### Crystals of space group P3m1 and their minimum direct gaps

Calculated values of minimum direct gaps are reported here for 6 crystals of space group P3m1. They were obtained with SIESTA 5.4.2 at the optB88-vdW level. Structural relaxation had been carried out with r2SCAN before the present calculations. The mean atomic mass is fixed by the chemical formula and is therefore not a result of the calculations.

| crystal | minimum direct gap (eV) | mean atomic mass (u) |
|---|---|---|
| GaAlP2 | 1.659 | 39.66 |
| Mg2Zn2SeS3 | 2.054 | 44.32 |
| ZnCd5Se6 | 0.614 | 91.77 |
| ZnCd5Te6 | 0.614 | 116.09 |
| ZnCd5S6 | 1.208 | 68.32 |
| Si5SnC6 | 2.697 | 27.60 |

The mean minimum direct gap is 0.812 eV for the 3 crystals that contain cadmium and 2.137 eV for those that do not. There is a general tendency for the mean atomic mass to decrease as the minimum direct gap increases. A comparison of Mg2Zn2SeS3 and GaAlP2 runs against this tendency. Mg2Zn2SeS3 has the larger minimum direct gap of the two (2.054 eV against 1.659 eV), while its mean atomic mass (44.32 u) is higher than that of GaAlP2 (39.66 u).